# Computed Poisson's ratio, shear modulus and mean nearest-neighbour distance of crystals of four elements

The table below lists the Poisson's ratio, shear modulus and mean nearest-neighbour distance of 17 crystals of four elements, all calculated with SevenNet-0 in SevenNet.

```
crystal      structure  Poisson's ratio  shear modulus (GPa)  mean nearest-neighbour distance (Å)
Cu2AuPd6Sn3       Pmmm            0.422                21.64                                 2.77
Cu2SnPbTe4         I-4            0.415                 6.55                                 2.70
Cs2NiPd2Se4       Fmmm            0.325                 6.05                                 2.70
In6Sb2AsP3        P31m            0.345                14.06                                 2.64
Hf3Fe3GePb2        P-6            0.441                12.60                                 2.61
Fe2CoNi2Pt3       Pmm2            0.356                49.96                                 2.55
SmYO2F2            R3m            0.298                55.65                                 2.36
CoNi7Si4Ge4         Pm            0.391                35.78                                 2.33
Lu2YBi3O9         P31m            0.427                19.89                                 2.30
CaZrO2F2           R3m            0.307                55.14                                 2.19
HfTiCN           I-4m2            0.275               141.10                                 2.19
TiNbCrN3          P3m1            0.362                49.94                                 2.12
CrW3C2N2          Fmm2            0.385                78.22                                 2.11
Nb2IrRuO8         Cmmm            0.371                58.95                                 2.03
Y4TiNi3O12         P-1            0.322                54.50                                 2.02
Sc2TaNbO8           C2            0.327                52.18                                 1.96
Lu2AlGaO6           Cm            0.298                56.07                                 1.93
```

As a rule, though not a strict one, the crystals with a higher shear modulus are those with a smaller mean nearest-neighbour distance. One exception is HfTiCN compared with Sc2TaNbO8. Although the shear modulus of HfTiCN is higher, at 141.10 GPa against 52.18 GPa, its mean nearest-neighbour distance of 2.19 Å is larger than the 1.96 Å of Sc2TaNbO8. We see the same kind of departure with SmYO2F2 and TiNbCrN3. Here the shear modulus is higher for SmYO2F2 (55.65 GPa) than for TiNbCrN3 (49.94 GPa), and still the mean nearest-neighbour distance of SmYO2F2 is larger, at 2.36 Å as opposed to 2.12 Å for TiNbCrN3. The largest mean nearest-neighbour distance in the table belongs to Cu2AuPd6Sn3, at 2.77 Å, and the smallest to Lu2AlGaO6, at 1.93 Å.